Summary of formation energy and minimum direct gap in crystals that contain molybdenum

This table covers 9 crystals that contain molybdenum. Their formation energy and minimum direct gap were calculated in GPAW 26.7.0 at the PBEsol level. No calculation is needed for the mean atomic mass, which the formula fixes.

\begin{tabular}{lrrrr}
\hline
crystal & structure & formation energy (eV/atom) & mean atomic mass (u) & minimum direct gap (eV) \\
\hline
W2MoTeO12 & Pmmm & -1.77 & 48.95 & 0.28 \\
BaSrWMoO8 & I-4 & -2.64 & 52.73 & 4.01 \\
MoSnO5 & Pm & -1.70 & 42.09 & 1.13 \\
WMoO6 & Cmmm & -2.02 & 46.97 & 0.19 \\
WMoO6 & P4/n & -2.07 & 46.97 & 0.81 \\
WMoTeO9 & P2/m & -1.65 & 45.95 & 1.00 \\
MoTeO6 & P4/mbm & -1.39 & 39.94 & 0.30 \\
W3MoO12 & I4mm & -2.13 & 52.47 & 0.32 \\
Li6MoO6 & R-3 & -2.01 & 17.97 & 2.51 \\
\hline
\end{tabular}

Of all entries, BaSrWMoO8 has the largest minimum direct gap, at 4.01 eV, and WMoO6 (Cmmm) the smallest, at 0.19 eV. Comparing minimum direct gap with formation energy across the table reveals no clear pattern.